# Mean nearest-neighbour distance and work function of films with (001) faces

The following table collects calculated values of the mean nearest-neighbour distance and work function for 11 films with (001) faces. Each value was obtained with PBEsol, as implemented in GPAW 26.7.0.

| crystal | crystal structure | film | mean nearest-neighbour distance (Å) | work function (eV) |
|---|---|---|---|---|
| Rh(001) | fcc | 17.0 Å | 2.65 | 5.20 |
| Al4Cu(001) | I4/m | 5.9 Å | 2.63 | 4.51 |
| W(001) | bcc | 6.3 Å | 2.61 | 4.22 |
| HfTa2Si6(001) | C222 | 13.3 Å | 2.58 | 4.23 |
| PtGe4(001) | P4/nbm | 9.7 Å | 2.58 | 4.63 |
| ZrNi(001) | Cmcm | 8.0 Å | 2.54 | 3.98 |
| HfSi2(001) | Cmcm | 3.6 Å | 2.49 | 4.30 |
| Mn2CdO3(001) | – | 7 Å, Mn at the surface | 2.20 | 3.94 |
| AlMoB(001) | Cmcm | 6.2 Å | 2.15 | 4.48 |
| Co2MoB4(001) | Immm | 12.4 Å | 1.93 | 5.12 |
| VO2(001) | P4_2/mnm | 7.0 Å | 1.82 | 4.78 |

The work function and the mean nearest-neighbour distance appear to vary independently of each other within this set. The work function ranges from 3.94 eV for Mn2CdO3(001) to 5.20 eV for Rh(001).